Table of minimum direct gaps, crystals that contain nitrogen

Calculation setup: TASK, code GPAW 26.7.0. The table gives minimum direct gaps for 21 crystals that contain nitrogen. The input structures are r2SCAN-relaxed. Mean atomic mass comes from the formula alone, not from the calculations.

| crystal | mean atomic mass (u) | minimum direct gap (eV) |
|---|---|---|
| LiCNO (R3m) | 12.2 | 7.483 |
| SrCN2 (R-3m) | 31.9 | 5.968 |
| Mg2SiGeN4 (I-4) | 25.7 | 5.049 |
| Sr2SiGeN4 (I-4) | 41.5 | 4.952 |
| GaAl3N4 (P-4m2) | 25.8 | 4.656 |
| Al6AsN5 (P31m) | 25.6 | 4.447 |
| Sr2H3NO6 (P-62m) | 24.0 | 4.313 |
| GaN (rock salt) | 41.9 | 3.852 |
| GaN (P4_2/mnm) | 41.9 | 3.184 |
| Zr2N2O (I4/mmm) | 45.3 | 2.814 |
| Sc2AlN3 (Immm) | 26.5 | 2.477 |
| YInN2 (C2/m) | 57.9 | 2.333 |
| Y2AlN3 (Immm) | 41.1 | 2.133 |
| ScN (P6_3/mmc) | 29.5 | 2.060 |
| Ca2ZnN2 (I4/mmm) | 34.7 | 1.965 |
| Sr2ZnN2 (I4/mmm) | 53.7 | 1.879 |
| SrHfN2 (R-3m) | 73.5 | 1.855 |
| Sr2HgN2 (I4/mmm) | 80.8 | 1.759 |
| Al6As3P2N (P3m1) | 38.6 | 1.466 |
| Cu3N (ReO3 type) | 51.2 | 0.837 |
| InN (wurtzite) | 64.4 | 0.472 |

There is an inverse tendency between mean atomic mass and minimum direct gap. Where the mean atomic mass is higher, the minimum direct gap is mostly smaller. YInN2 goes against this: its mean atomic mass is higher than that of Al6As3P2N (57.9 u against 38.6 u), yet its minimum direct gap is larger (2.333 eV against 1.466 eV). Another case of this kind concerns Sr2SiGeN4 and Sc2AlN3. Of the two, Sr2SiGeN4 has the higher mean atomic mass, 41.5 u as opposed to 26.5 u, whereas its minimum direct gap is larger: 4.952 eV against 2.477 eV for Sc2AlN3.